# Calculated surface energy and density of states near the Fermi level of films with (11-20) faces

Here are the surface energy and density of states near the Fermi level I calculated for 10 films with (11-20) faces, using PBEsol as implemented in Quantum ESPRESSO 7.5.

| crystal | crystal structure | film | surface energy (J/m²) | DOS within 0.2 eV of the Fermi level (states/eV per atom) |
|---|---|---|---|---|
| SiSn(11-20) | NiAs type | 7.6 Å | 0.738 | 0.5 |
| NbN(11-20) | WC type | 7.3 Å | 3.210 | 0.6 |
| TaNbN2(11-20) | P-6m2 | 8.9 Å | 2.881 | 0.4 |
| HfTiSi2(11-20) | R-3m | 5.7 Å | 2.212 | 0.8 |
| CrN(11-20) | P6_3/mmc | 5.3 Å | 2.784 | 0.7 |
| TiCrSb2(11-20) | P-3m1 | 4.0 Å | 1.157 | 1.2 |
| TiMoC(11-20) | P3m1 | 7.5 Å | 3.300 | 0.8 |
| FeCo6(11-20) | R-3m | 3.7 Å | 2.860 | 1.3 |
| MoAs(11-20) | P6_3/mmc | 6.6 Å | 1.838 | 0.8 |
| ZrBeB(11-20) | P-6m2 | 6.8 Å | 3.144 | 0.6 |

Of all the crystals in the table, FeCo6(11-20) has the highest density of states near the Fermi level, at 1.3 states/eV per atom, while TaNbN2(11-20) has the lowest, at 0.4 states/eV per atom. I looked for a link between the surface energy and the density of states near the Fermi level, but within this table there is none that stands out.